# The density, volume per atom and formation energy of crystals of three elements

Calculations with PBE in VASP give the density, volume per atom and formation energy of the 10 crystals of three elements listed below. The mean atomic mass is not a calculated result. It follows directly from the formula.

| crystal | structure | density (g/cm³) | volume per atom (Å³) | mean atomic mass (u) | formation energy (eV/atom) |
|---|---|---|---|---|---|
| NbWMo | P-3m1 | 12.5 | 16.568 | 124.2 | -0.076 |
| TaNbO4 | Pmn2_1 | 7.8 | 12.039 | 56.3 | -2.584 |
| CdHg4Se5 | I-4m2 | 7.1 | 30.630 | 131.0 | -0.285 |
| GaInO3 | cubic perovskite | 6.8 | 11.441 | 46.5 | -1.075 |
| CsW2N6 | Fd-3m | 6.3 | 17.238 | 65.0 | 0.510 |
| ZrTi6N7 | R-3m | 5.7 | 9.957 | 34.0 | -1.715 |
| Li2NdIn | Heusler | 5.1 | 22.160 | 68.2 | -0.154 |
| Ge2SiN4 | Cc | 5.0 | 10.959 | 32.8 | -0.310 |
| Sr2SBr2 | Ibam | 3.3 | 36.608 | 73.4 | -2.080 |
| HfSiO4 | Fmmm | 3.1 | 23.860 | 45.1 | -3.027 |

Sr2SBr2 has the largest volume per atom in the table, 36.608 Å³, and ZrTi6N7 has the smallest, at 9.957 Å³. In general, the volume per atom is larger where the mean atomic mass is higher, though not in every case. The tendency does not hold for NbWMo and HfSiO4. The mean atomic mass of NbWMo is higher (124.2 u against 45.1 u), but its volume per atom is smaller (16.568 Å³ against 23.860 Å³).